This table lists the electron affinity, minimum direct gap and ionisation energy of 15 films that contain phosphorus. We calculate all values with PBEsol in Quantum ESPRESSO.

```
crystal,crystal structure,film,electron affinity (eV),minimum direct gap (eV),ionisation energy (eV)
Ga3InP4(010),Cm,9.8 Å,4.364,1.29,5.278
Ga3InAs2P2(010),Cm,10.0 Å,4.277,1.06,5.088
Ga2In3AsP4(010),Imm2,4.1 Å,3.799,1.23,5.033
Ga3SbAsP(010),Imm2,4.1 Å,3.922,0.84,4.758
Ga3In2As4P(100),I-4m2,6.1 Å,4.747,0.77,4.919
In4AsP3(11-20),R3m,10.5 Å,4.157,0.97,5.090
Ga2InAs2P(11-20),P3m1,4.0 Å,3.685,1.80,5.337
NaLiAsPN4(100),I-4,12.4 Å,3.336,1.19,4.528
GaAlP2(11-20),R3m,5.8 Å,5.182,0.42,5.571
AlIn3P4(11-20),P3m1,8.1 Å,3.788,1.72,5.508
Ga4InAs2P3(11-20),R3m,6.0 Å,4.899,0.57,5.211
Ga3In3As5P(100),–,"12 Å, P at the surface",4.180,0.91,5.089
GaP(0001),R-3m,6.4 Å,3.026,2.11,4.931
Ga2InP3(100),I-4m2,3.9 Å,3.768,1.55,5.314
In2PN(100),Pmn2_1,7.6 Å,4.443,0.91,5.288
```

Crystals with a larger electron affinity mostly have a smaller minimum direct gap. Ga3InP4(010) and Ga3SbAsP(010) run against this tendency: Ga3InP4(010) has the larger electron affinity (4.364 eV against 3.922 eV), yet its minimum direct gap is larger (1.29 eV against 0.84 eV). GaP(0001) has the largest minimum direct gap in the table, at 2.11 eV, and GaAlP2(11-20) has the smallest, at 0.42 eV.